In the table I have put together the formation energy, density of states near the Fermi level and basal-plane Drude plasma energy of 16 crystals of two elements. I calculated every value myself in VASP 6.6.1 at the r2SCAN level.

```
crystal           formation energy (eV/atom)  DOS within 0.2 eV of the Fermi level (states/eV per atom)  basal-plane Drude plasma energy (eV)
Au5Sn (R32)                            -0.01                                                       0.27                                  6.85
TiAl (P4/mmm)                          -0.45                                                       0.80                                  5.17
Pd2W (I4/mmm)                           0.12                                                       0.65                                  2.00
Hf2Mo (I4/mmm)                         -0.01                                                       1.25                                  5.56
LaC2 (I4/mmm)                          -0.41                                                       0.32                                  5.27
AlP2 (P6/mmm)                           0.52                                                       0.37                                 12.37
In2Rh (P4/mmm)                         -0.42                                                       0.46                                  6.68
SrSi2 (P6/mmm)                         -0.35                                                       0.55                                  6.86
MoP (WC type)                          -0.70                                                       0.37                                  5.18
Cu2Pt (I4/mmm)                         -0.14                                                       0.34                                  7.48
W2Ge3 (I4/mmm)                          0.31                                                       0.49                                  4.89
PtRu (WC type)                          0.14                                                       1.34                                  6.83
PtIr (R-3m)                             0.09                                                       1.26                                  8.27
Nb2Mo (I4/mmm)                         -0.11                                                       0.89                                  7.90
Al2Re (P6_3/mmc)                        0.22                                                       0.32                                  4.15
IrRu (P4/mmm)                          -0.03                                                       0.88                                 10.08
```

I also checked whether the density of states near the Fermi level depends on the basal-plane Drude plasma energy, but the values in the table show no clear link. Although the basal-plane Drude plasma energy of SrSi2 (6.86 eV) hardly differs from that of PtRu (6.83 eV), the density of states near the Fermi level is 0.55 states/eV per atom in one case and 1.34 states/eV per atom in the other.